Here we have 10 crystals with the bcc structure. Their Fermi velocity and density of states near the Fermi level were computed with LDA, using Elk 10.4.9. The geometries come from an earlier relaxation with r2SCAN.

| crystal | mean Fermi velocity (×10⁵ m/s) | DOS within 0.2 eV of the Fermi level (states/eV per atom) |
|---|---|---|
| As | 14.42 | 0.5 |
| Sb | 13.98 | 0.6 |
| Bi | 13.27 | 0.7 |
| Pb | 12.76 | 0.6 |
| W | 7.99 | 0.5 |
| Mo | 7.75 | 0.6 |
| Nb | 5.55 | 1.5 |
| Zr | 4.03 | 1.8 |
| Ti | 3.00 | 2.3 |
| Sr | 2.58 | 1.3 |

The Fermi velocity and the density of states near the Fermi level tend to move in opposite directions: where the Fermi velocity is higher, the density of states near the Fermi level is mostly lower. The tendency does not hold for Sb compared with W. Although the Fermi velocity of Sb is higher, at 13.98 ×10⁵ m/s against 7.99 ×10⁵ m/s, its density of states near the Fermi level of 0.6 states/eV per atom is higher than the 0.5 states/eV per atom of W.